For 9 films with (001) faces that contain nickel, SIESTA 5.4.2 calculations at the PBEsol level give the work function, surface energy, density of states near the Fermi level and net spin moment per atom shown below.

\begin{tabular}{lrrrrrr}
\hline
crystal & crystal structure & film & work function (eV) & surface energy (J/m²) & DOS within 0.2 eV of the Fermi level (states/eV per atom) & net moment per atom (μB) \\
\hline
SrNiO2(001) & Cmcm & 5.6 Å & 3.026 & 1.2 & 0.718 & 0.167 \\
CoNi(001) & Pmmn & 8.5 Å & 3.966 & 3.8 & 1.326 & 1.242 \\
Co4Ni(001) & Immm & 18.3 Å & 4.024 & 3.4 & 1.149 & 1.444 \\
Co2Ni2Cu(001) & Immm & 6.2 Å & 4.128 & 3.4 & 1.247 & 1.015 \\
Ni2Cu2Ru(001) & C2/m & 4.1 Å & 4.192 & 2.5 & 1.062 & 0.286 \\
Ni4Pd(001) & C2/m & 15.9 Å & 4.247 & 3.2 & 1.714 & 0.622 \\
AlNiRu(001) & Cmcm & 3.8 Å & 4.505 & 2.5 & 1.160 & 0.328 \\
Ni(001) & fcc & 5.2 Å & 4.619 & 3.1 & 1.624 & 0.722 \\
Fe2CoNi(001) & Cmcm & 8.1 Å & 4.722 & 2.6 & 0.821 & 1.970 \\
\hline
\end{tabular}

As net spin moment per atom rises, surface energy mostly rises too. Fe2CoNi(001) and Co2Ni2Cu(001) break the pattern. The net spin moment per atom of Fe2CoNi(001) is larger (1.970 μB against 1.015 μB), but its surface energy is lower (2.6 J/m² against 3.4 J/m²). The highest surface energy belongs to CoNi(001) (3.8 J/m²), the lowest to SrNiO2(001) (1.2 J/m²). The 4 crystals that contain cobalt have a mean surface energy of 3.3 J/m². The others average 2.5 J/m².